Crystals of three elements: Debye temperature, elastic constant C44, elastic constant C13 and elastic constant C12

This table gives calculated Debye temperature, elastic constant C44, elastic constant C13 and elastic constant C12 for 20 crystals of three elements. The calculations used MACE-MPA-0 and were run in MACE 0.3.16.

```
crystal,elastic Debye temperature (K),C44 (GPa),C13 (GPa),C12 (GPa)
TiNbN2 (P-3m1),738.9,125.7,207.29,204.80
TiTaW2 (P4/mmm),270.1,56.1,151.90,178.79
Zr2Co3Os (R-3m),331.0,62.7,150.48,144.08
Pt3IrSi4 (I4mm),317.1,74.7,139.67,131.08
Sc4AlN5 (I4/m),886.8,169.3,122.76,121.80
YGa2N3 (P-3m1),366.0,53.9,92.30,119.06
Al2CoCu (R3m),405.4,46.1,81.46,104.35
Ga3In2N5 (R3m),444.2,50.5,62.46,74.88
Cd6SeS5 (P-3m1),268.3,30.7,49.51,48.44
AlInP2 (R3m),373.2,31.6,49.36,59.86
Ba3GaO5 (I4/mcm),241.4,17.4,46.93,50.70
ScZnTl (P6_3/mmc),272.5,41.6,40.03,56.51
MgSnS2 (P4/mmm),284.0,17.1,36.38,46.95
ZnCoTe2 (P3m1),175.5,14.5,24.23,32.12
Ge2SnPb (R3m),159.9,12.3,23.19,27.13
NaInO (P4/mmm),352.6,31.8,22.75,39.71
Ta3SnTe6 (P6_3/mcm),175.4,16.7,20.67,18.11
CsErSe4 (P4/nbm),187.3,10.9,16.60,44.03
CsTaCl3 (P6_3/mmc),149.4,11.0,13.42,9.84
LiCdH2 (P4/mmm),269.2,10.8,8.66,44.55
```

As a rule, a higher elastic constant C12 comes with a higher elastic constant C13 here, with some exceptions. LiCdH2 and Ge2SnPb are an exception. LiCdH2 has a higher elastic constant C12 than Ge2SnPb (44.55 GPa and 27.13 GPa), but a lower elastic constant C13 (8.66 GPa and 23.19 GPa). ScZnTl and Cd6SeS5 break the pattern too. With 56.51 GPa, ScZnTl has the higher elastic constant C12 of the two, while Cd6SeS5 has 48.44 GPa. Even so, ScZnTl has the lower elastic constant C13: 40.03 GPa, compared with 49.51 GPa for Cd6SeS5. The mean elastic constant C12 is 130.13 GPa among the 4 crystals that contain nitrogen and 64.77 GPa among the others.